**Table of calculated minimum direct gap and formation energy: crystals of space group Pmn2_1 that contain oxygen**

The values in this table come from r2SCAN calculations in VASP 6.6.1 and cover the minimum direct gap and formation energy of 11 crystals of space group Pmn2_1 that contain oxygen. The calculations do not produce the mean atomic mass. It comes directly from the chemical formula.

| crystal | mean atomic mass (u) | minimum direct gap (eV) | formation energy (eV/atom) |
|---|---|---|---|
| ZrHfO4 | 56 | 4.3 | -3.82 |
| LaSc2AlO6 | 35 | 4.1 | -3.53 |
| LaY2AlO6 | 44 | 4.4 | -3.52 |
| LaLu2AlO6 | 61 | 4.2 | -3.50 |
| LiYTi2O6 | 29 | 3.4 | -3.39 |
| HfWO5 | 63 | 1.3 | -2.87 |
| YTi2AuO6 | 48 | 1.5 | -2.86 |
| SnSiO4 | 35 | 2.9 | -2.26 |
| HgSO4 | 49 | 2.4 | -1.17 |
| CdSnO2 | 66 | 1.1 | -1.15 |
| CdSeO4 | 43 | 3.0 | -1.00 |

Where the minimum direct gap is larger, the formation energy is mostly lower. CdSeO4 departs from this tendency: its minimum direct gap is larger than that of HfWO5 (3.0 eV against 1.3 eV), yet its formation energy is higher (-1.00 eV/atom against -2.87 eV/atom). For the 3 crystals that contain lanthanum, the mean minimum direct gap comes to 4.2 eV. The remaining crystals average 2.5 eV.